## On the surface energy and mean nearest-neighbour distance of films that contain zinc

For 12 films that contain zinc, the table gives the surface energy and mean nearest-neighbour distance as calculated with PET-OMat-S in UPET.

<table>
<tr><th>crystal</th><th>crystal structure</th><th>film</th><th>surface energy (J/m²)</th><th>mean nearest-neighbour distance (Å)</th></tr>
<tr><td>Mn2ZnAl(110)</td><td>P4/mmm</td><td>5.8 Å</td><td>1.67</td><td>2.596</td></tr>
<tr><td>Ti2ZnPd(110)</td><td>P4mm</td><td>9.0 Å</td><td>1.56</td><td>2.644</td></tr>
<tr><td>Y2ZnPt(110)</td><td>P4/mmm</td><td>10.1 Å</td><td>0.94</td><td>2.909</td></tr>
<tr><td>ZnSnN2(11-20)</td><td>P-6m2</td><td>7.3 Å</td><td>0.93</td><td>2.070</td></tr>
<tr><td>ZnO(10-10)</td><td>wurtzite</td><td>11.4 Å</td><td>0.87</td><td>1.946</td></tr>
<tr><td>ScZn2(001)</td><td>I4_1/amd</td><td>11.8 Å</td><td>0.85</td><td>2.690</td></tr>
<tr><td>ZnSiCS(11-20)</td><td>R3m</td><td>8.2 Å</td><td>0.72</td><td>1.984</td></tr>
<tr><td>Zn5Se2S3(11-20)</td><td>R3m</td><td>7.9 Å</td><td>0.32</td><td>2.336</td></tr>
<tr><td>ZnSe(10-10)</td><td>wurtzite</td><td>13.8 Å</td><td>0.27</td><td>2.443</td></tr>
<tr><td>ZnSb(001)</td><td>Pbca</td><td>8.1 Å</td><td>0.24</td><td>2.639</td></tr>
<tr><td>Mg2ZnHg2Te5(010)</td><td>Cm</td><td>4.5 Å</td><td>0.17</td><td>2.707</td></tr>
<tr><td>Zn3Cd2TeS4(11-20)</td><td>R3m</td><td>8.1 Å</td><td>0.15</td><td>2.394</td></tr>
</table>

The highest surface energy in the table belongs to Mn2ZnAl(110), the lowest surface energy to Zn3Cd2TeS4(11-20). Knowing the surface energy of a crystal here says little about its mean nearest-neighbour distance. Similar surface energies, 0.94 J/m² and 0.93 J/m², go with clearly different mean nearest-neighbour distances in Y2ZnPt(110) and ZnSnN2(11-20): 2.909 Å and 2.070 Å.